**Results for germanium vacancies in crystals that contain germanium: maximum shift of a host atom and outward shift of the neighbours**

This table gives the maximum shift of a host atom and outward shift of the neighbours of 18 germanium vacancies in crystals that contain germanium. All values were calculated with PET-MAD-S 1.6 using UPET.

| crystal | crystal structure | defect | max. shift of a host atom (Å) | mean outward shift of neighbours (Å) |
|---|---|---|---|---|
| NbGe2 | P6_222 | Ge vacancy, cell of 26 atoms | 0.204 | −0.025 |
| ZnGeP2 | I-42d | Ge vacancy, cell of 31 atoms | 0.069 | −0.042 |
| WSiGe | I4mm | Ge vacancy, −1% biaxial strain in the (001) plane, cell of 26 atoms | 0.253 | −0.050 |
| TaGe2 | P6_222 | Ge vacancy, cell of 26 atoms | 0.271 | −0.062 |
| SiGe2C | P-4m2 | Ge vacancy, cell of 31 atoms | 0.536 | −0.077 |
| TiReGe | P-62m | Ge vacancy (6-fold site), cell of 26 atoms | 0.272 | −0.130 |
| Si4GeC3 | P-43m | Ge vacancy, cell of 63 atoms | 0.147 | −0.147 |
| Si2Ge9C | P3m1 | Ge vacancy (site 7 of 9), cell of 47 atoms | 0.360 | −0.215 |
| SiGe11 | Cm | Ge vacancy (site 3 of 11), cell of 23 atoms | 0.403 | −0.246 |
| Si5GeC4 | I-4 | Ge vacancy, cell of 39 atoms | 0.315 | −0.248 |
| SiGe2Pb | P3m1 | Ge vacancy (next to 4 Ge), cell of 31 atoms | 0.368 | −0.301 |
| Ge2Sn | P3m1 | Ge vacancy (next to 1 Ge and 3 Sn), cell of 23 atoms | 0.360 | −0.354 |
| Ge2SnPb2C | P3m1 | Ge vacancy (next to 4 Pb), cell of 23 atoms | 0.400 | −0.359 |
| SiGe | zinc blende | Ge vacancy, cell of 31 atoms | 0.362 | −0.362 |
| Ge7Sn | R3m | Ge vacancy (site 1 of 7), cell of 31 atoms | 0.423 | −0.395 |
| GeSn3 | P-4m2 | Ge vacancy, −1.6% biaxial strain in the (001) plane, cell of 31 atoms | 0.467 | −0.427 |
| Si5Ge2 | R3m | Ge vacancy (site 1 of 4), cell of 41 atoms | 2.111 | −0.624 |
| Si4GeSn3 | P-43m | Ge vacancy, cell of 31 atoms | 2.473 | −0.676 |

In this set, the maximum shift of a host atom is largest for the Ge vacancy in Si4GeSn3 and smallest for the Ge vacancy in ZnGeP2. Looking at the outward shifts of the neighbours and maximum shifts of a host atom together, a larger outward shift of the neighbours is mostly accompanied by a smaller maximum shift of a host atom. For the Ge vacancy in SiGe2C and the Ge vacancy in Ge2Sn, the trend is reversed: the Ge vacancy in SiGe2C has the larger outward shift of the neighbours of the two (−0.077 Å and −0.354 Å), but the maximum shift of a host atom of the Ge vacancy in SiGe2C (0.536 Å) is larger than that of the Ge vacancy in Ge2Sn (0.360 Å).